Results for crystals of space group P4/nmm: minimum direct gap and density

Calculations with rev-vdW-DF2 in VASP yield the minimum direct gap and density of 7 crystals of space group P4/nmm, which the table collects.

| crystal | minimum direct gap (eV) | density (g/cm³) |
|---|---|---|
| NaAgSe | 0.22 | 4.971 |
| MgSn2S3 | 0.74 | 3.847 |
| LiHO | 4.14 | 1.496 |
| CdGeO2 | 1.72 | 6.071 |
| RbLiSe | 2.38 | 3.619 |
| SrSnF4 | 3.65 | 4.907 |
| Bi2Te2O | 0.68 | 8.050 |

Crystals with a larger minimum direct gap tend to have a lower density, though not without exception. CdGeO2 and NaAgSe depart from this pattern. The minimum direct gap is larger for CdGeO2 (1.72 eV) than for NaAgSe (0.22 eV), yet the density of CdGeO2, at 6.071 g/cm³, is higher than the 4.971 g/cm³ found for NaAgSe. Of the crystals in the table, Bi2Te2O has the highest density, 8.050 g/cm³, and LiHO the lowest density, 1.496 g/cm³.